Here are the calculated distance to the site's neighbours and change in volume per atom for 9 point defects in crystals that contain palladium, obtained with HSE06 in the unnamed plane-wave code.

| crystal | crystal structure | defect | mean distance to neighbours (Å) | change in volume (%) |
|---|---|---|---|---|
| V2AuPdS4 | P-3m1 | Ta-doped, cell of 32 atoms | 2.40 | 1.9 |
| Cu2AuPd6Sn3 | Pmmm | 25% Ga | 2.83 | 1.3 |
| Pd2Si | P-62m | Pt-doped, cell of 27 atoms | 2.41 | 0.2 |
| NiCuPd4Sn2 | Pmmm | 12.5% Pt | 2.78 | 0.1 |
| SrPdP | P6_3/mmc | S-doped, cell of 24 atoms | 2.43 | -0.3 |
| FePd3 | Cu3Au type | 25% Ni | 2.73 | -0.5 |
| MgPd2Pt5 | I4/mmm | Ni-doped, cell of 32 atoms | 2.75 | -0.8 |
| Pd9Sn2Bi | P4/mmm | Al-doped, cell of 24 atoms | 2.78 | -1.5 |
| PdS | P4_2/m | O-doped, cell of 32 atoms | 2.18 | -2.3 |

The distance to the site's neighbours is largest for Cu2AuPd6Sn3 with 25% Ga (2.83 Å) and smallest for O-doped PdS (2.18 Å). For this set, the change in volume per atom and the distance to the site's neighbours appear unrelated. The mean distance to the site's neighbours is 2.80 Å for the 3 crystals that contain tin and 2.48 Å for the remainder.